The table lists the mean nearest-neighbour distance, longitudinal speed of sound and Debye temperature of 12 crystals that contain gallium, calculated with PET-OMat-S in UPET.

| crystal | structure | mean nearest-neighbour distance (Å) | longitudinal speed of sound (km/s) | elastic Debye temperature (K) |
|---|---|---|---|---|
| AlGaBi2 | I-42d | 2.799 | 3.2 | 185.76 |
| TaGaCd2P4 | Pmm2 | 2.423 | 4.1 | 216.20 |
| Ga2In2SbAs3 | R3m | 2.584 | 3.9 | 231.87 |
| AlGa2In3As6 | P31m | 2.538 | 4.3 | 269.52 |
| Hf3ZnGa3Co2 | P-6 | 2.559 | 4.5 | 320.99 |
| Al3Ga4As7 | R3m | 2.485 | 5.1 | 341.92 |
| Al2Ga5InSb2P6 | Fmm2 | 2.450 | 5.3 | 347.96 |
| Ga3InP4 | P3m1 | 2.408 | 5.5 | 370.48 |
| Al2GaAsP2 | Cm | 2.401 | 6.3 | 432.11 |
| Mn6GaInC2 | Fm-3m | 2.093 | 5.3 | 432.64 |
| Sc2AlGaN4 | I-4 | 1.977 | 7.8 | 566.31 |
| GaAlN2 | R3m | 1.918 | 8.5 | 735.25 |

The longitudinal speed of sound tends to fall as the mean nearest-neighbour distance rises. Compare Hf3ZnGa3Co2 with TaGaCd2P4: the mean nearest-neighbour distance is 2.559 Å and 2.423 Å, so Hf3ZnGa3Co2 has the larger mean nearest-neighbour distance. The longitudinal speed of sound of Hf3ZnGa3Co2 (4.5 km/s) is nevertheless higher than that of TaGaCd2P4 (4.1 km/s). In the table, AlGaBi2 has the largest mean nearest-neighbour distance, at 2.799 Å, and GaAlN2 has the smallest mean nearest-neighbour distance, at 1.918 Å.